### Band gaps of crystals of space group I4/mmm that contain nitrogen: calculated values

Listed below are 11 crystals of space group I4/mmm that contain nitrogen with their band gaps. These are calculated values, obtained with PBEsol in FLEUR. The crystal structures had been relaxed beforehand with PBE. The column for mean atomic mass requires no calculation, since it follows from the formula.

```
crystal	band gap (eV)	mean atomic mass (u)
Sc3AlN4	0.32	27.2
TaNb2N3	0.00	68.1
Sc2GaN3	0.40	33.6
Zr2HfCN2	0.00	66.8
Sc4InN5	0.18	36.5
Sc3InN4	0.60	38.2
Sc2AlN3	0.22	26.5
Ca2ZnN2	0.72	34.7
Hf2CrN3	0.00	75.2
Hf2TiN3	0.00	74.5
Zr2HfN3	0.00	67.2
```

There is a general tendency for the mean atomic mass to be lower where the band gap is larger. For Sc3InN4 and Sc2AlN3 the tendency is reversed. The band gap is 0.60 eV for Sc3InN4 and 0.22 eV for Sc2AlN3, while the mean atomic mass is 38.2 u and 26.5 u, so that the mean atomic mass of Sc3InN4 is higher despite its larger band gap. The tendency does not hold for Ca2ZnN2 and Sc3AlN4 either. Of these two, Ca2ZnN2 has the larger band gap (0.72 eV versus 0.32 eV), and yet its mean atomic mass of 34.7 u is higher than that of Sc3AlN4, which is 27.2 u. Taking separately the 4 crystals that contain hafnium, I find a mean band gap of 0.00 eV, compared with 0.35 eV for the other crystals.

Band gaps calculated with PBEsol are usually smaller than measured ones.